Using LDA in SIESTA 5.4.2, we obtained the net spin moment per atom and degree of spin polarisation near the Fermi level of 11 crystals of space group I-4m2. The table shows them. All geometries had been optimized with PBEsol before this work.

| crystal | net moment per atom (μB) | degree of spin polarisation (%) |
|---|---|---|
| CaCoNiAs2 | 0.100 | 22 |
| BaCoNiAs2 | 0.113 | 13 |
| SrMnCoAs2 | 0.163 | 36 |
| AlCoNiCu | 0.191 | 57 |
| AlCoCuRu | 0.325 | 25 |
| MnCoB2 | 0.337 | 40 |
| Ni2AuPd | 0.341 | 76 |
| FeCoB2 | 0.367 | 43 |
| AlCoCuIr | 0.377 | 38 |
| CaMnFeAs2 | 0.480 | 45 |
| Ni2PdPt | 0.514 | 61 |

Degree of spin polarisation near the Fermi level and net spin moment per atom mostly rise together. A higher degree of spin polarisation near the Fermi level usually comes with a larger net spin moment per atom. Compare AlCoNiCu with AlCoCuIr. The degree of spin polarisation near the Fermi level of AlCoNiCu is higher, at 57 % against 38 %. But its net spin moment per atom is smaller, at 0.191 μB against 0.377 μB. Ni2AuPd and CaMnFeAs2 also break the trend. Ni2AuPd has the higher degree of spin polarisation near the Fermi level (76 % vs. 45 %), yet its net spin moment per atom is smaller than that of CaMnFeAs2 (0.341 μB vs. 0.480 μB).